**Overview of the Debye temperature, volume per atom and minimum optical phonon frequency of crystals of space group C2/m that contain oxygen**

The table below lists the Debye temperature, volume per atom and minimum optical phonon frequency of 12 crystals of space group C2/m that contain oxygen, which I calculated with MACE-MPA-0+D3(BJ) in MACE. The mean atomic mass in the table is not a result of the calculations but follows directly from the chemical formula.

| crystal | mean atomic mass (u) | elastic Debye temperature (K) | volume per atom (Å³) | min. optical phonon at Γ (cm⁻¹) |
|---|---|---|---|---|
| MgTiO3 | 24 | 654 | 10.6 | 124.51 |
| AlGaCu2O4 | 36 | 509 | 10.6 | 105.97 |
| Mg4ZrTiO8 | 26 | 644 | 11.4 | 60.16 |
| Zr3GeO8 | 40 | 580 | 12.2 | 46.06 |
| Ce3TiO8 | 50 | 411 | 12.3 | −214.74 |
| Ce3HfO8 | 61 | 415 | 12.7 | 48.81 |
| Ce3ZrO8 | 53 | 451 | 12.8 | 59.97 |
| Ce3SnO8 | 56 | 418 | 12.8 | 107.79 |
| GaIn3Cu4O8 | 50 | 342 | 13.3 | 57.42 |
| Ca2TaBiO6 | 57 | 382 | 14.1 | −56.61 |
| LaAlAu2O4 | 78 | 278 | 14.6 | 54.99 |
| La2YCu3O6 | 54 | 323 | 17.2 | 44.65 |

The volume per atom and the Debye temperature mostly move in opposite directions in this table: a larger volume per atom usually goes with a lower Debye temperature. This does not hold for Ce3ZrO8 and Ce3TiO8. Although the volume per atom of Ce3ZrO8 is larger (12.8 Å³ compared with 12.3 Å³), its Debye temperature of 451 K is higher than the 411 K of Ce3TiO8. MgTiO3 has the highest Debye temperature in the table, at 654 K, while the lowest Debye temperature, 278 K, belongs to LaAlAu2O4. The volume per atom of Zr3GeO8 (12.2 Å³) is close to that of Ce3TiO8 (12.3 Å³), whereas the Debye temperature is 580 K for Zr3GeO8 and 411 K for Ce3TiO8. Following common practice, I report imaginary phonon frequencies as negative numbers in the table. Any such value indicates that the structure is not stable in this form.